The table lists the maximum atomic spin moment and maximum gap near the Fermi level of 18 point defects in crystals that contain oxygen, calculated with r2SCAN in GPAW 26.7.0.

```
crystal    crystal structure                                      defect  max. spin moment of an atom (μB)  max. gap near the Fermi level (eV)
Mg4SiGeO8               P3m1  Mg vacancy (site 1 of 2), cell of 27 atoms                              0.26                                 4.3
KAlSiO4                 P31c                  In-doped, cell of 42 atoms                              0.10                                 4.6
NaCrO2                  R-3m                Na vacancy, cell of 27 atoms                              2.71                                 2.3
SiO2                    C2/c                   P-doped, cell of 24 atoms                              0.34                                 2.4
MgZn2CdO4               Amm2                  Ni-doped, cell of 32 atoms                              1.66                                 0.5
CaSeO4                I4_1/a                Ca vacancy, cell of 23 atoms                              0.23                                 4.0
CaAs2O6                P-31m                  Sn-doped, cell of 27 atoms                              0.05                                 4.1
Al2SiO5                 Pnma                  Cd-doped, cell of 32 atoms                              0.15                                 4.7
Sr3P2O8                 R-3m                                     12.5% F                              0.28                                 1.9
YTaO4                   P2/c                 Y vacancy, cell of 23 atoms                              0.38                                 3.0
MgAlInO4                Imma                In vacancy, cell of 27 atoms                              0.33                                 3.0
HfSiO4              I4_1/amd                  Br-doped, cell of 36 atoms                              0.26                                 2.7
Zr3HfO8                 Amm2                   Y-doped, cell of 24 atoms                              0.08                                 4.6
ZnAl2O4               spinel                Zn vacancy, cell of 27 atoms                              0.30                                 4.2
MgCO3                   R-3c                Mg vacancy, cell of 39 atoms                              0.12                                 5.6
SnSiO4               P-42_1m                Sn vacancy, cell of 23 atoms                              0.37                                 2.0
SiGe3O8                   C2                  Al-doped, cell of 24 atoms                              0.15                                 4.4
SrSnO3                   R-3                  Al-doped, cell of 30 atoms                              0.11                                 3.4
```

Crystals with a larger maximum atomic spin moment mostly had a smaller maximum gap near the Fermi level. Against this, Cd-doped Al2SiO5 had a larger maximum atomic spin moment than Sn-doped CaAs2O6 (0.15 μB and 0.05 μB), while its maximum gap near the Fermi level was larger (4.7 eV and 4.1 eV). Across the table, the maximum atomic spin moment ranged from 0.05 μB for Sn-doped CaAs2O6 to 2.71 μB for the Na vacancy in NaCrO2.